## The electronic permittivity and formation energy of crystals that contain chlorine

The table lists the calculated electronic permittivity and formation energy of 11 crystals that contain chlorine, obtained at the PBE level with the unnamed code.

\begin{tabular}{lrr}
\hline
crystal & electronic relative permittivity & formation energy (eV/atom) \\
\hline
K2In2IBr2Cl (P4mm) & 4.130 & -1.20 \\
Cs2RbCl3 (I4/mmm) & 2.338 & -2.00 \\
Rb2SnBrCl5 (I4mm) & 2.806 & -1.49 \\
Rb2SnCl6 (Fm-3m) & 2.722 & -1.53 \\
Rb2ClF (P4/mbm) & 2.305 & -2.23 \\
GePbCl4 (Pmn2\_1) & 3.662 & -1.00 \\
SrMgCl4 (Cmc2\_1) & 2.933 & -2.15 \\
Cs2HgPdCl6 (I4/mmm) & 4.182 & -1.22 \\
Cs2BrCl (R-3m) & 2.440 & -1.95 \\
Na4MgTe2Cl2 (I4/mmm) & 4.579 & -1.19 \\
Ag4BrCl3 (Pm-3m) & 5.207 & -0.43 \\
\hline
\end{tabular}

The electronic permittivity and the formation energy tended to go up together in this table. Not every pair followed this tendency. SrMgCl4 had the higher electronic permittivity (2.933 against 2.722 for Rb2SnCl6), yet its formation energy was lower: -2.15 eV/atom against -1.53 eV/atom. No crystal in the table exceeded the formation energy of Ag4BrCl3, which came to -0.43 eV/atom, and none fell below the -2.23 eV/atom of Rb2ClF.